## Comparing maximum gap near the Fermi level and change in volume per atom among gallium-doped crystals

For 11 gallium-doped crystals, the maximum gap near the Fermi level and change in volume per atom were computed with PBEsol. The program used was VASP. The table summarises the results.

| crystal | crystal structure | defect | max. gap near the Fermi level (eV) | change in volume (%) |
|---|---|---|---|---|
| Ba3TiFe2O9 | P-3m1 | Ga-doped, cell of 30 atoms | 0.28 | 2.91 |
| KLiSnN2 | P-4m2 | Ga-doped, cell of 30 atoms | 0.53 | -1.66 |
| Mg2C | antifluorite | Ga-doped, cell of 24 atoms | 0.69 | -1.09 |
| Si5PbC6 | P3m1 | Ga-doped, cell of 36 atoms | 1.02 | 0.63 |
| MgZn2O3 | R3 | Ga-doped, cell of 24 atoms | 1.18 | 1.12 |
| Mg2Zn3O5 | Imm2 | Ga-doped, cell of 30 atoms | 1.23 | 0.85 |
| AlAgO2 | P6_3/mmc | Ga-doped, cell of 32 atoms | 1.46 | 1.13 |
| SnSiO4 | Cmmm | Ga-doped, +2% biaxial strain in the (001) plane, cell of 24 atoms | 2.13 | -1.61 |
| HfSiSn2O8 | Cmm2 | Ga-doped, cell of 48 atoms | 2.14 | -0.91 |
| TiCd2SnO6 | R3 | Ga-doped, cell of 40 atoms | 2.22 | -1.32 |
| MgH2 | rutile | Ga-doped, cell of 48 atoms | 2.51 | -0.02 |

For the crystals listed, change in volume per atom and maximum gap near the Fermi level appear to be unrelated. Averaged over the 4 crystals that contain tin, the change in volume per atom comes to -1.38 %, compared with 0.79 % for the others.